## Surface energy and mean nearest-neighbour distance of films that contain aluminium: calculated values

Using MACE 0.3.16 and MACE-MPA-0, we determined the surface energy and mean nearest-neighbour distance of 12 films that contain aluminium. The table summarizes these results.

| crystal | crystal structure | film | surface energy (J/m²) | mean nearest-neighbour distance (Å) |
|---|---|---|---|---|
| TiAlN2(11-20) | R-3m | 4.3 Å | 2.6 | 2.0463 |
| Al6Co2RhRu3(100) | P2/m | 6.2 Å | 2.3 | 2.5156 |
| Al2NiRh(110) | P4/mmm | 4.1 Å | 1.7 | 2.4708 |
| AlNiCu2(11-20) | P3m1 | 6.7 Å | 1.4 | 2.4164 |
| Al12Mo(001) | Im-3 | 7.5 Å | 1.2 | 2.6742 |
| Mn2AlSb(100) | P2_1 | 9.9 Å | 0.8 | 2.5702 |
| RbAlO2(100) | Pna2_1 | 8.5 Å | 0.7 | 2.0136 |
| AlGa3As2P2(010) | Cm | 6.0 Å | 0.7 | 2.3636 |
| AlSb(110) | zinc blende | 8.8 Å | 0.5 | 2.6660 |
| AlInAsP(11-20) | R3m | 8.2 Å | 0.5 | 2.4439 |
| AlBP2(11-20) | R3m | 7.0 Å | 0.4 | 2.0375 |
| Al3InAs4(100) | I4/mmm | 13.4 Å | 0.3 | 2.6059 |

The mean nearest-neighbour distance and the surface energy did not follow each other in any evident way. Of the crystals listed, Al12Mo(001) had the largest mean nearest-neighbour distance (2.6742 Å) and RbAlO2(100) the smallest (2.0136 Å).